## Results for crystals that contain zirconium: density, density of states near the Fermi level and volume per atom

Listed here are density, density of states near the Fermi level and volume per atom for 9 crystals that contain zirconium. The values were obtained from calculations with PBE in Quantum ESPRESSO 7.5.

| crystal | structure | density (g/cm³) | DOS within 0.2 eV of the Fermi level (states/eV per atom) | volume per atom (Å³) |
|---|---|---|---|---|
| ZrCd3 | Cu3Au type | 8.23 | 0.824 | 21.61 |
| ZrTiSi4 | F222 | 4.50 | 0.358 | 15.48 |
| ZrMoN2 | P-3m1 | 8.01 | 0.325 | 11.15 |
| ZrHf4N5 | R-3m | 12.30 | 0.315 | 11.82 |
| ZrTi3Si4 | Pmm2 | 4.57 | 0.484 | 15.78 |
| SrZrRuPbO6 | Pmmm | 7.20 | 0.484 | 13.45 |
| ZrGe | NiAs type | 6.32 | 0.364 | 21.53 |
| Zr2CN | C2/m | 6.85 | 0.264 | 12.64 |
| ZrTiSi2 | Pmmn | 4.85 | 0.431 | 16.70 |

Crystals with a higher density of states near the Fermi level mostly have a larger volume per atom as well. Not all crystals follow this pattern. For SrZrRuPbO6, the density of states near the Fermi level is 0.484 states/eV per atom and thus higher than the 0.364 states/eV per atom of ZrGe, while the volume per atom of SrZrRuPbO6 (13.45 Å³) is smaller than that of ZrGe (21.53 Å³).